**Crystals of space group C2/m, volume per atom, maximum zone-centre phonon frequency without LO shift and Young's modulus**

Table of volume per atom, maximum zone-centre phonon frequency without LO shift and Young's modulus, calculated with SevenNet-0+D3(BJ) in SevenNet, covering 8 crystals of space group C2/m.

| crystal | volume per atom (Å³) | max. phonon at Γ, no LO shift (cm⁻¹) | Young's modulus (GPa) |
|---|---|---|---|
| Ba2LaNbO6 | 16.4 | 735.3 | 105.5 |
| MgSiO3 | 10.0 | 1024.6 | 199.7 |
| ScAlO3 | 11.3 | 758.2 | 181.2 |
| WSiGe2O8 | 9.8 | 815.1 | 274.3 |
| ScGaO3 | 11.9 | 704.1 | 156.2 |
| ScInO3 | 12.8 | 637.5 | 97.2 |
| HfNbO4 | 14.1 | 792.5 | 111.3 |
| BaSi2O5 | 11.3 | 1005.9 | 186.0 |

Where the Young's modulus is higher, the maximum zone-centre phonon frequency without LO shift tends to be higher as well. ScAlO3 goes against this: its Young's modulus is higher than that of HfNbO4 (181.2 GPa against 111.3 GPa), yet its maximum zone-centre phonon frequency without LO shift of 758.2 cm⁻¹ is lower than the 792.5 cm⁻¹ of HfNbO4.

The 3 crystals that contain silicon have a mean maximum zone-centre phonon frequency without LO shift of 948.5 cm⁻¹, the others one of 725.5 cm⁻¹. Of all entries, MgSiO3 shows the highest maximum zone-centre phonon frequency without LO shift (1024.6 cm⁻¹) and ScInO3 the lowest (637.5 cm⁻¹).